Calculated elastic constant C12, density and Debye temperature of crystals with the rock-salt structure that contain nitrogen

For 6 crystals with the rock-salt structure that contain nitrogen, the table gives the elastic constant C12, density and Debye temperature as calculated with SevenNet-0 in SevenNet.

| crystal | C12 (GPa) | density (g/cm³) | elastic Debye temperature (K) |
|---|---|---|---|
| HfN | 175.65 | 13.7 | 385.1 |
| InN | 128.52 | 8.2 | 408.2 |
| GaN | 215.54 | 7.1 | 580.1 |
| TiN | 121.99 | 5.3 | 811.9 |
| ScN | 119.14 | 4.3 | 711.5 |
| AlN | 235.03 | 4.1 | 991.7 |

In most cases, the crystal with the higher Debye temperature has the lower density. The tendency does not hold for TiN and ScN. With a Debye temperature of 811.9 K, TiN exceeds ScN (711.5 K) in this respect, but its density of 5.3 g/cm³ is higher than that of ScN, which is 4.3 g/cm³. Moving one element down its group gives the series AlN 4.1 g/cm³, GaN 7.1 g/cm³, InN 8.2 g/cm³, and the density grows at each step. Of all crystals listed, HfN shows the highest density, at 13.7 g/cm³, while AlN shows the lowest, at 4.1 g/cm³.